**Crystals of four elements, computed density, formation energy and mean nearest-neighbour distance**

For 18 crystals of four elements, density, formation energy and mean nearest-neighbour distance were calculated with SevenNet-0, using SevenNet 0.13.0. The results are tabulated below. Mean atomic mass is not a calculated result. It follows from the formula.

\begin{tabular}{lrrrr}
\hline
crystal & density (g/cm³) & formation energy (eV/atom) & mean nearest-neighbour distance (Å) & mean atomic mass (u) \\
\hline
Na2Li2TeSe (R3m) & 2.886 & -1.02 & 2.856 & 44.4 \\
HfMnIn2Si2 (P-3m1) & 7.787 & 0.11 & 2.843 & 86.5 \\
MnNi5CuPt (Pmmm) & 10.658 & -0.02 & 2.484 & 75.9 \\
Cu2ZnSnSe4 (I-42m) & 5.444 & -0.41 & 2.464 & 78.4 \\
GdAgSeO (I4\_1md) & 7.577 & -1.50 & 2.398 & 90.0 \\
Co3W3Si2Ge (P-6) & 12.095 & -0.32 & 2.389 & 95.2 \\
HfCoNiSi2 (I-4m2) & 8.654 & -0.79 & 2.377 & 70.5 \\
Co3Pd3Si2Ge (P-6) & 8.897 & -0.50 & 2.376 & 69.4 \\
Co3Ni5Si3Ge5 (Pm) & 7.407 & -0.38 & 2.333 & 57.4 \\
Al4GaB3As8 (Cm) & 4.259 & -0.12 & 2.249 & 50.6 \\
Sc3GaInN5 (Cm) & 5.623 & -1.14 & 2.214 & 38.9 \\
Sr2ZrIrO6 (P4/mmm) & 6.664 & -2.39 & 2.192 & 55.5 \\
KNaNb2O6 (Pmma) & 4.352 & -2.45 & 2.177 & 34.4 \\
BaSrGe2O6 (P4/mmm) & 6.415 & -2.17 & 2.109 & 46.6 \\
MgCdSn2O6 (R3) & 6.234 & -1.77 & 2.086 & 47.0 \\
ZnCdGeO4 (Imma) & 6.093 & -1.37 & 1.996 & 44.9 \\
ZnCdSiO4 (Imma) & 5.610 & -1.68 & 1.908 & 38.6 \\
Li8SeS3O16 (P1) & 2.278 & -1.82 & 1.657 & 17.4 \\
\hline
\end{tabular}

Of all entries, Na2Li2TeSe shows the largest mean nearest-neighbour distance (2.856 Å) and Li8SeS3O16 the smallest (1.657 Å). Crystals with a larger mean nearest-neighbour distance mostly have a higher mean atomic mass as well. Na2Li2TeSe and Co3Pd3Si2Ge break the pattern. Mean nearest-neighbour distance: 2.856 Å for Na2Li2TeSe, 2.376 Å for Co3Pd3Si2Ge. Mean atomic mass: 44.4 u for Na2Li2TeSe, 69.4 u for Co3Pd3Si2Ge, so the mean atomic mass of Na2Li2TeSe is lower. Sc3GaInN5 is also an exception: it has the larger mean nearest-neighbour distance (2.214 Å against 2.086 Å for MgCdSn2O6), yet its mean atomic mass is lower, at 38.9 u against 47.0 u. Similar mean nearest-neighbour distance does not mean similar mean atomic mass. Na2Li2TeSe: 2.856 Å, 44.4 u. HfMnIn2Si2: 2.843 Å, 86.5 u.